Defect formation energy and maximum gap near the Fermi level of point defects in crystals that contain gallium

Below are 6 point defects in crystals that contain gallium. Their defect formation energy and maximum gap near the Fermi level were calculated with PBEsol. The program was Quantum ESPRESSO 7.5.

| crystal | crystal structure | defect | defect formation energy (eV) | max. gap near the Fermi level (eV) |
|---|---|---|---|---|
| AlGa4In3N8 | Pm | Al-on-Ga antisite (site 2 of 4), cell of 32 atoms | −1.58 | 0.794 |
| Al2Ga4As3P3 | Pm | Al-on-Ga antisite (next to 2 As and 2 P), cell of 24 atoms | −0.30 | 1.139 |
| ScAlGa2N4 | P-42m | Al-on-Sc antisite, cell of 32 atoms | 0.07 | 2.544 |
| MgGa2O4 | spinel | Mg-on-Ga antisite, cell of 28 atoms | 0.79 | 3.507 |
| GaInO3 | R3c | O interstitial, cell of 41 atoms | 2.07 | 1.530 |
| ScAl2GaO6 | R3 | Sc vacancy, cell of 39 atoms | 12.92 | 4.045 |

The maximum gap near the Fermi level and the defect formation energy tend to rise together. There may be exceptions. Not every pair follows the trend. For the Al-on-Sc antisite in ScAlGa2N4, the maximum gap near the Fermi level is 2.544 eV and the defect formation energy is 0.07 eV. For the O interstitial in GaInO3, they are 1.530 eV and 2.07 eV. So the Al-on-Sc antisite in ScAlGa2N4 has the larger maximum gap near the Fermi level but the lower defect formation energy. The maximum gap near the Fermi level ranges from 0.794 eV for the Al-on-Ga antisite in AlGa4In3N8 to 4.045 eV for the Sc vacancy in ScAl2GaO6.

All defects here carry no charge. The atoms that are added or removed are exchanged with the pure elements.